Calculated values of basal-plane Drude plasma energy and net spin moment per atom for crystals of three elements

The table below gives the basal-plane Drude plasma energy and net spin moment per atom for 10 crystals of three elements. All values were obtained from PBEsol calculations carried out in VASP.

\begin{tabular}{lrr}
\hline
crystal & basal-plane Drude plasma energy (eV) & net moment per atom (μB) \\
\hline
CoNiCu2 (P4mm) & 6.0 & 0.5 \\
LaCo2P2 (I4/mmm) & 3.9 & 0.2 \\
FeCo2Ni (P3m1) & 5.8 & 1.5 \\
CoNiPt2 (R3m) & 7.4 & 0.8 \\
CoCu2Ag (R-3m) & 6.6 & 0.4 \\
CoCu2Ag (P-6m2) & 6.6 & 0.4 \\
Co2NiIr (P3m1) & 6.1 & 1.0 \\
CoNi2Ru (P3m1) & 5.9 & 0.6 \\
Al2Co2Cu (I4/mmm) & 4.8 & 0.5 \\
Co2RhIr (P3m1) & 6.5 & 0.8 \\
\hline
\end{tabular}

No systematic correlation between the net spin moment per atom and the basal-plane Drude plasma energy is apparent in these data. Among the crystals considered, CoNiPt2 has the highest basal-plane Drude plasma energy (7.4 eV), whereas LaCo2P2 has the lowest basal-plane Drude plasma energy (3.9 eV).